## Young's modulus and band gap of crystals that contain scandium, a worked exercise

The Young's modulus and band gap of 6 crystals that contain scandium appear in the table that follows. They come from calculations with rev-vdW-DF2, carried out in VASP.

| crystal | structure | Young's modulus (GPa) | band gap (eV) |
|---|---|---|---|
| ScPtSb | half-Heusler | 141 | 0.64 |
| ScSiTe3 | P-31m | 43 | 0.47 |
| ScPdSb | half-Heusler | 122 | 0.27 |
| ScNiSb | half-Heusler | 168 | 0.25 |
| ScHfN2 | P4/mmm | 446 | 0.00 |
| ScN | rock salt | 390 | 0.00 |

The Young's modulus and the band gap broadly move in opposite directions: the crystals with a higher Young's modulus are, for the most part, those with a smaller band gap. Compare ScPtSb with ScSiTe3: ScPtSb has the higher Young's modulus, 141 GPa as against 43 GPa, and yet its band gap (0.64 eV) is larger than that of ScSiTe3 (0.47 eV). No crystal in the table exceeds the Young's modulus of ScHfN2, which is 446 GPa, and none falls below that of ScSiTe3, which is 43 GPa. Consider the crystals that differ only in one element taken from the same group: ScNiSb 168 GPa, ScPdSb 122 GPa, ScPtSb 141 GPa. The Young's modulus goes up at some steps and down at others.